## Band gap, electron affinity, mean nearest-neighbour distance and surface energy across films with (100) faces, calculated values

For 6 films with (100) faces I calculated the band gap, electron affinity, mean nearest-neighbour distance and surface energy with optB88-vdW in CP2K. The results are in the table that follows.

```
crystal	crystal structure	film	band gap (eV)	electron affinity (eV)	mean nearest-neighbour distance (Å)	surface energy (J/m²)
RbAuI3(100)	C2/m	11.7 Å	0.53	4.658	2.90	0.2
Sc2GeTe2Se2(100)	Imm2	8.5 Å	0.61	4.298	2.69	0.4
SrS3(100)	Aea2	10.1 Å	0.89	3.840	2.33	0.5
TiO2(100)	I4_1/amd	7.6 Å	2.30	5.201	1.87	0.8
ZrO2(100)	P4_2/nmc	7.2 Å	3.42	2.923	2.03	1.4
NaBF4(100)	Cmcm	6.8 Å	7.92	1.825	1.56	0.3
```

Sorting the table by electron affinity puts most crystals in roughly the reverse order by band gap, so a larger electron affinity usually means a smaller band gap. One exception is TiO2(100): its electron affinity is larger than that of Sc2GeTe2Se2(100) (5.201 eV against 4.298 eV), yet its band gap is larger (2.30 eV against 0.61 eV). The electron affinity ranges from 1.825 eV for NaBF4(100) to 5.201 eV for TiO2(100).